Calculated band gaps are given for 8 crystals of space group R-3m that contain tellurium, using LDA as implemented in FLEUR. Geometry relaxation had been carried out with rVV10 before these calculations. No calculation enters the mean atomic mass, which is fixed by the formula.

```
crystal,band gap (eV),mean atomic mass (u)
GeBi2Te4,0.49,143.0
PbAs2Te2O2,0.43,92.0
PbAs2Te2S2,0.32,96.6
GeSb2Te4,0.25,118.1
Ga2Te2Se,0.00,94.7
GeBi2Te2Se2,0.00,129.1
GeSb2Te2Se2,0.00,104.2
Sb2Te2Se,0.00,115.5
```

We see no systematic dependence of mean atomic mass on band gap here. A mean band gap of 0.00 eV is found for the 4 crystals that contain selenium. The remaining crystals average 0.37 eV.